## Crystals with the cubic perovskite structure: transverse speed of sound, elastic constant C44 and lattice parameter a

Calculated values (MACE-MPA-0, MACE 0.3.16) of the transverse speed of sound, elastic constant C44 and lattice parameter a for 13 crystals with the cubic perovskite structure follow.

```
crystal  transverse speed of sound (km/s)  C44 (GPa)  a (Å)
GeSiO3                              4.700        181  3.624
AlSbO3                              3.914        107  3.794
CsNbO3                              4.010         99  4.180
CaTiO3                              5.133         93  3.889
YGaO3                               3.925         91  3.841
AlInO3                              3.548         81  3.734
SrSnO3                              3.748         77  4.109
GdTiO3                              3.200         54  3.917
CaTaO3                              2.873         28  4.020
ZrGeO3                              2.845         21  4.155
CdPbO3                              1.926         14  4.195
CsGeBr3                             1.810         10  5.632
CsSnBr3                             1.526          6  5.885
```

The highest elastic constant C44 in the table belongs to GeSiO3 (181 GPa), the lowest to CsSnBr3 (6 GPa). Crystals with a higher elastic constant C44 mostly have a higher transverse speed of sound as well. AlSbO3 and CaTiO3 do not fit. The elastic constant C44 is higher for AlSbO3 (107 GPa against 93 GPa), while the transverse speed of sound of AlSbO3 is lower (3.914 km/s against 5.133 km/s).